The table lists the lattice parameter a and density of 16 crystals of space group P-6 that contain germanium, calculated with MACE-MPA-0 in MACE. Mean atomic masses come from the chemical formulas, not from the calculations.

| crystal | a (Å) | density (g/cm³) | mean atomic mass (u) |
|---|---|---|---|
| Ge3Sn3P2N6 | 9.427 | 4.804 | 51.43 |
| Si3Ge3N8 | 7.869 | 4.246 | 29.59 |
| TaIr6SiGe | 7.301 | 18.284 | 159.44 |
| Pt6SiGeSn | 6.744 | 15.873 | 154.43 |
| Hf3Rh3Si2Ge | 6.638 | 11.125 | 108.11 |
| Pt6SiGe2 | 6.625 | 16.009 | 149.31 |
| Pt6Si2Ge | 6.576 | 15.872 | 144.36 |
| Zr3Co3SiGe2 | 6.498 | 7.461 | 69.31 |
| Hf3Co3SiGe2 | 6.446 | 10.873 | 98.40 |
| Ta3Ir3SiGe2 | 6.403 | 15.528 | 143.65 |
| Ni3Pd3Si2Ge | 6.170 | 8.832 | 69.35 |
| Ti3Co3SiGe2 | 6.151 | 6.727 | 54.86 |
| Co6SiGeSn | 6.142 | 8.335 | 63.67 |
| Ti3Ni3Si2Ge | 6.125 | 6.153 | 49.83 |
| Co3Mo3SiGe2 | 5.999 | 9.075 | 70.89 |
| Co3W3SiGe2 | 5.996 | 12.799 | 100.18 |

Comparing mean atomic mass with lattice parameter a across the table reveals no clear pattern. Taken as a group, the 3 crystals that contain tin have a mean lattice parameter a of 7.438 Å, while the others have one of 6.523 Å. Moving one element down its group does not shift the lattice parameter a consistently: Ti3Co3SiGe2 6.151 Å, Zr3Co3SiGe2 6.498 Å, Hf3Co3SiGe2 6.446 Å. In this set, the lattice parameter a is largest for Ge3Sn3P2N6 (9.427 Å) and smallest for Co3W3SiGe2 (5.996 Å).